The table below lists lattice parameter a and density of states near the Fermi level for 6 crystals of space group Pmm2. All values were calculated with r2SCAN+rVV10+SOC in the unnamed plane-wave code.

| crystal | a (Å) | DOS within 0.2 eV of the Fermi level (states/eV per atom) |
|---|---|---|
| NiPdSi2 | 3.1824 | 0.265 |
| InAu3 | 3.4120 | 0.270 |
| NiIrSi2 | 2.9023 | 0.273 |
| AgAu3 | 2.8457 | 0.302 |
| CuAu3 | 2.8897 | 0.314 |
| Au3Pd | 2.8650 | 0.320 |

Density of states near the Fermi level and lattice parameter a mostly move in opposite directions. Where the density of states near the Fermi level is higher, the lattice parameter a is usually smaller. Compare InAu3 with NiPdSi2. InAu3 has the higher density of states near the Fermi level of the two, 0.270 states/eV per atom against 0.265 states/eV per atom. Its lattice parameter a is still larger, 3.4120 Å against 3.1824 Å.